Below are 17 crystals of space group Pmmm with their shear modulus, maximum zone-centre phonon frequency without LO shift, bulk modulus and mean nearest-neighbour distance. We computed them with PET-OMat-S, using UPET.

| crystal | shear modulus (GPa) | max. phonon at Γ, no LO shift (cm⁻¹) | bulk modulus (GPa) | mean nearest-neighbour distance (Å) |
|---|---|---|---|---|
| Cs2Pb2I3Br3 | 7.1 | 109.21 | 16.9 | 3.32 |
| Nb3Al5 | 68.3 | 351.67 | 131.6 | 2.75 |
| MnZnPd2 | 45.0 | 212.31 | 133.2 | 2.69 |
| TaCoAgRu | 103.8 | 243.01 | 201.4 | 2.68 |
| ZrNbSi2 | 54.1 | 388.69 | 136.6 | 2.67 |
| PtRu5 | 170.0 | 219.13 | 284.1 | 2.66 |
| CoNiPd2 | 75.3 | 227.32 | 157.7 | 2.64 |
| Fe2PdRu | 88.9 | 224.45 | 120.2 | 2.56 |
| Fe2Ni4PdIr | 92.3 | 254.19 | 179.1 | 2.52 |
| Mn3CoNi8 | 88.3 | 285.84 | 171.6 | 2.51 |
| Fe2CoAu | 52.2 | 250.79 | 118.7 | 2.48 |
| Fe7Ni | 71.1 | 302.96 | 140.9 | 2.46 |
| Y3Sc4InN8 | 117.1 | 633.58 | 165.3 | 2.34 |
| Zr5HfN6 | 129.8 | 497.85 | 239.5 | 2.28 |
| Cr3FeC4 | 167.6 | 687.99 | 282.7 | 2.02 |
| TiTaNb2O8 | 103.0 | 724.44 | 210.3 | 2.02 |
| ScCoH2 | 23.1 | 1509.19 | 109.9 | 1.75 |

The shear modulus is highest for PtRu5, with 170.0 GPa, and lowest for Cs2Pb2I3Br3, with 7.1 GPa. Crystals with a higher shear modulus mostly have a higher bulk modulus as well. Not all crystals follow this. Fe2PdRu has a higher shear modulus than ZrNbSi2, 88.9 GPa against 54.1 GPa. Its bulk modulus, 120.2 GPa, is still lower than the 136.6 GPa of ZrNbSi2. Crystals that contain ruthenium (3 of them) average 120.9 GPa in shear modulus, the rest 78.2 GPa.